## Table of surface energy and density of states near the Fermi level for films that contain boron

Calculations with PBEsol in GPAW were carried out for 8 films that contain boron, and the resulting surface energy and density of states near the Fermi level are tabulated below.

| crystal | crystal structure | film | surface energy (J/m²) | DOS within 0.2 eV of the Fermi level (states/eV per atom) |
|---|---|---|---|---|
| AlBSbN(11-20) | R3m | 5.1 Å | 0.750 | 0.2 |
| Li2Pt3B(001) | P4_332 | 10.1 Å | 1.648 | 0.3 |
| ScVB2(100) | Pmn2_1 | 7.6 Å | 2.731 | 0.5 |
| FeNiB(010) | Ima2 | 10.0 Å | 3.208 | 0.8 |
| CoNiB(010) | Ima2 | 4.9 Å | 3.223 | 1.0 |
| LaCo2B2(100) | I4/mmm | 3.6 Å | 2.435 | 0.5 |
| InBAs2(11-20) | P3m1 | 5.6 Å | 0.283 | 0.3 |
| HfB2(11-20) | P6/mmm | 10.9 Å | 4.010 | 0.4 |

The surface energy mostly increases along with the density of states near the Fermi level. This does not hold for FeNiB(010) and HfB2(11-20). The density of states near the Fermi level of FeNiB(010) is higher, 0.8 states/eV per atom against 0.4 states/eV per atom, while its surface energy is lower, 3.208 J/m² against 4.010 J/m². CoNiB(010) has the highest density of states near the Fermi level of the table, 1.0 states/eV per atom, and AlBSbN(11-20) the lowest, 0.2 states/eV per atom.